Results for crystals that contain selenium: elastic constant C13, mean nearest-neighbour distance, longitudinal speed of sound and transverse speed of sound

This page collects calculated elastic constant C13, mean nearest-neighbour distance, longitudinal speed of sound and transverse speed of sound for 12 crystals that contain selenium. The calculations used r2SCAN+rVV10 as implemented in VASP.

| crystal | structure | C13 (GPa) | mean nearest-neighbour distance (Å) | longitudinal speed of sound (km/s) | transverse speed of sound (km/s) |
|---|---|---|---|---|---|
| ScSe | NiAs type | 74 | 2.741 | 5.675 | 3.28 |
| Cd2SeS | P-4m2 | 53 | 2.573 | 3.887 | 1.71 |
| Mg2SeS | P-4m2 | 50 | 2.482 | 5.468 | 2.63 |
| Cd4Se3S | P3m1 | 42 | 2.605 | 3.722 | 1.63 |
| CdSe | wurtzite | 40 | 2.648 | 3.616 | 1.58 |
| HgSe | wurtzite | 39 | 2.667 | 2.943 | 1.24 |
| MgCdHgSe3 | P3m1 | 37 | 2.610 | 3.544 | 1.59 |
| PtTeSe | P3m1 | 36 | 2.608 | 3.251 | 1.87 |
| Ge3Te2Se | P3m1 | 22 | 2.758 | 3.526 | 2.13 |
| GaTlSe2 | I4/mcm | 20 | 2.632 | 2.853 | 1.53 |
| MgSnSe2 | P4/mmm | 20 | 2.879 | 4.534 | 2.59 |
| AlTlSe2 | I4/mcm | 19 | 2.604 | 3.097 | 1.71 |

Of all entries, ScSe reaches the highest elastic constant C13 with 74 GPa, while AlTlSe2 stays at 19 GPa, the lowest value listed. There is a general tendency for the elastic constant C13 to be higher in crystals where the longitudinal speed of sound is higher. An exception appears with MgSnSe2, whose longitudinal speed of sound of 4.534 km/s exceeds that of HgSe (2.943 km/s). Its elastic constant C13, 20 GPa, is nevertheless lower than that of HgSe, 39 GPa. Among the 3 crystals that contain sulfur, the elastic constant C13 averages 48 GPa. The other crystals average 34 GPa.